Crystals that contain tin: formation energy and density of states near the Fermi level

Listed here are 12 crystals that contain tin together with their formation energy and density of states near the Fermi level. The values were computed with rev-vdW-DF2 in Quantum ESPRESSO 7.5.

```json
[
  {"crystal": "Sn3C2 (Imm2)", "formation energy (eV/atom)": 0.91, "DOS within 0.2 eV of the Fermi level (states/eV per atom)": 0.43},
  {"crystal": "GeSn5C4 (R3m)", "formation energy (eV/atom)": 0.76, "DOS within 0.2 eV of the Fermi level (states/eV per atom)": 0.20},
  {"crystal": "GeSn2C2 (R3m)", "formation energy (eV/atom)": 0.69, "DOS within 0.2 eV of the Fermi level (states/eV per atom)": 0.33},
  {"crystal": "Si2SnPbC2 (P3m1)", "formation energy (eV/atom)": 0.06, "DOS within 0.2 eV of the Fermi level (states/eV per atom)": 0.30},
  {"crystal": "MoSnTe4 (P-6m2)", "formation energy (eV/atom)": -0.07, "DOS within 0.2 eV of the Fermi level (states/eV per atom)": 0.40},
  {"crystal": "HgSnS2 (P-6m2)", "formation energy (eV/atom)": -0.16, "DOS within 0.2 eV of the Fermi level (states/eV per atom)": 0.17},
  {"crystal": "TiSn2Te6 (C2/m)", "formation energy (eV/atom)": -0.29, "DOS within 0.2 eV of the Fermi level (states/eV per atom)": 0.63},
  {"crystal": "SnPbSe3 (R3m)", "formation energy (eV/atom)": -0.37, "DOS within 0.2 eV of the Fermi level (states/eV per atom)": 0.29},
  {"crystal": "SnPbSe3 (P3m1)", "formation energy (eV/atom)": -0.37, "DOS within 0.2 eV of the Fermi level (states/eV per atom)": 0.25},
  {"crystal": "TaSn2Se4S2 (P3m1)", "formation energy (eV/atom)": -0.53, "DOS within 0.2 eV of the Fermi level (states/eV per atom)": 0.30},
  {"crystal": "TaSn2S6 (P-3m1)", "formation energy (eV/atom)": -0.70, "DOS within 0.2 eV of the Fermi level (states/eV per atom)": 0.24},
  {"crystal": "Sc2SnTe4 (R-3m)", "formation energy (eV/atom)": -0.94, "DOS within 0.2 eV of the Fermi level (states/eV per atom)": 0.90}
]
```

Of all entries, Sn3C2 has the highest formation energy (0.91 eV/atom) and Sc2SnTe4 the lowest (−0.94 eV/atom). No clear connection between the formation energy and the density of states near the Fermi level is apparent in these data. The mean formation energy is 0.60 eV/atom among the 4 crystals that contain carbon and −0.43 eV/atom among the remainder.